## Calculated elastic constant C11 and mean nearest-neighbour distance for crystals of space group P3m1

This table holds calculated elastic constant C11 and mean nearest-neighbour distance for 16 crystals of space group P3m1. The calculations used rev-vdW-DF2 and were run in VASP 6.6.1.

| crystal | C11 (GPa) | mean nearest-neighbour distance (Å) |
|---|---|---|
| AlBCO | 477 | 1.711 |
| PtTeO | 197 | 2.427 |
| TiSeS | 121 | 2.461 |
| TiWSe2S2 | 167 | 2.462 |
| MoSeS | 182 | 2.468 |
| WSeS | 167 | 2.473 |
| HfSnS4 | 132 | 2.567 |
| W3MoTe3Se5 | 167 | 2.611 |
| SnSeS | 108 | 2.657 |
| In2TeSe | 54 | 2.770 |
| CdPb2Cl6 | 36 | 2.835 |
| CdIBr | 44 | 2.892 |
| PbIBr | 29 | 3.127 |
| SrIBr | 29 | 3.136 |
| CdPb2I6 | 28 | 3.173 |
| BaIBr | 28 | 3.309 |

Where the elastic constant C11 is higher, the mean nearest-neighbour distance is mostly smaller. WSeS does not follow this: its elastic constant C11 is higher than that of TiSeS (167 GPa against 121 GPa), yet its mean nearest-neighbour distance is larger (2.473 Å against 2.461 Å). The calculations here do not establish that each crystal can be made. A few of them exist only on paper.